**Crystals that contain zinc: calculated mean nearest-neighbour distance and density**

Below, 10 crystals that contain zinc are listed together with their mean nearest-neighbour distance and density, which were obtained from PET-OMat-S calculations in UPET. Unlike the other columns, the mean atomic mass follows directly from the formula.

\begin{tabular}{lrrr}
\hline
crystal & mean nearest-neighbour distance (Å) & density (g/cm³) & mean atomic mass (u) \\
\hline
NaZnO4 (P2/m) & 1.694 & 3.71 & 25 \\
ZnCuH3 (cubic perovskite) & 1.904 & 5.04 & 26 \\
MgZn2Cd3O6 (P31m) & 2.047 & 5.58 & 49 \\
Zn2GaCoN (P4/mmm) & 2.155 & 6.74 & 55 \\
Mg2ZnPd (Heusler) & 2.797 & 5.43 & 55 \\
Zn2AlNi3 (P4/mmm) & 2.493 & 7.68 & 56 \\
TiZnCu2Se2S2 (Fmm2) & 2.336 & 4.62 & 58 \\
MnZnSeS (P3m1) & 2.428 & 4.18 & 58 \\
ZnNiCu2 (P4/mmm) & 2.532 & 8.75 & 63 \\
Zn2Cd3S5 (Cm) & 2.443 & 4.42 & 63 \\
\hline
\end{tabular}

A tendency is seen for the mean nearest-neighbour distance to rise with the mean atomic mass: a higher mean atomic mass mostly goes with a larger mean nearest-neighbour distance. Against the trend, a higher mean atomic mass is found for TiZnCu2Se2S2 than for Mg2ZnPd (58 u and 55 u), whereas the mean nearest-neighbour distance of TiZnCu2Se2S2 is smaller: 2.336 Å, compared with 2.797 Å. The smallest mean nearest-neighbour distance was calculated for NaZnO4 and the largest for Mg2ZnPd, with values of 1.694 Å and 2.797 Å respectively.